Results for point defects in crystals that contain aluminium: change in volume per atom and distance to the site's neighbours

I ran r2SCAN calculations in the unnamed code for 9 point defects in crystals that contain aluminium, and the table gives the resulting change in volume per atom and distance to the site's neighbours.

| crystal | crystal structure | defect | change in volume (%) | mean distance to neighbours (Å) |
|---|---|---|---|---|
| AlNi7 | Fm-3m | Zn-doped, cell of 32 atoms | -0.05 | 2.4811 |
| Al | I4/mmm | 1.56% Ir | -0.78 | 2.7564 |
| AlGa5P3N3 | P3m1 | O-doped, cell of 36 atoms | 2.22 | 2.2086 |
| Al2GaInN4 | Cm | S-doped, cell of 32 atoms | 4.61 | 2.2913 |
| Sr2TaAlO6 | Fm-3m | Se-doped, cell of 40 atoms | 6.85 | 2.3914 |
| Al5HO8 | P6_3mc | Sn-doped, cell of 28 atoms | 7.25 | 2.1896 |
| AlGa7N8 | P3m1 | 12.5% C | 1.29 | 2.0077 |
| AlPt | P2_13 | Si-doped, cell of 32 atoms | -0.23 | 2.5647 |
| Mn3Al10 | P6_3/mmc | Co-doped, cell of 26 atoms | -0.97 | 2.6067 |

Of the crystals listed, Sn-doped Al5HO8 has the largest change in volume per atom, at 7.25 %, while Co-doped Mn3Al10 has the smallest, at -0.97 %. The change in volume per atom and the distance to the site's neighbours broadly move in opposite directions. Crystals with a larger change in volume per atom mostly have a smaller distance to the site's neighbours. An exception is Se-doped Sr2TaAlO6: its change in volume per atom (6.85 %) is larger than that of AlGa7N8 with 12.5% C (1.29 %), yet its distance to the site's neighbours (2.3914 Å) is larger than that of AlGa7N8 with 12.5% C (2.0077 Å).